### Crystals of space group Pmmm: mean nearest-neighbour distance and density

Below are mean nearest-neighbour distance and density for 13 crystals of space group Pmmm. The values come from MACE-MPA-0 calculations run in MACE 0.3.16. Mean atomic masses come from the formulas, not from the calculations.

```
crystal,mean nearest-neighbour distance (Å),density (g/cm³),mean atomic mass (u)
LaNdCo10,2.5244,8.36,73
Mn6CuPt5,2.6883,12.78,114
CoIr3,2.6311,19.24,159
Ga3InN4,2.1430,7.45,48
CoNi3Si8,2.3264,4.79,38
Pd3Pt3Si2,2.7340,13.62,120
ZrHf2NbSi4,2.6800,7.80,82
VFeCo2N,2.0125,7.57,48
Sc4AlInFe2,2.7896,4.96,54
HfTi2VO8,1.9761,5.62,38
Hf2TiWO8,2.0464,8.10,60
HfTi3Si4,2.6231,5.92,54
BaSrTiMnO6,2.1333,5.66,42
```

As a rule, where the mean nearest-neighbour distance is larger, the mean atomic mass is higher too. Against the trend, Sc4AlInFe2 has a larger mean nearest-neighbour distance than CoIr3, 2.7896 Å against 2.6311 Å, and a mean atomic mass that is lower, 54 u against 159 u. Also against the tendency: CoNi3Si8 has a larger mean nearest-neighbour distance than VFeCo2N (2.3264 Å and 2.0125 Å), while its mean atomic mass is lower (38 u and 48 u). These results say nothing about whether each crystal can be made. A few exist only on paper.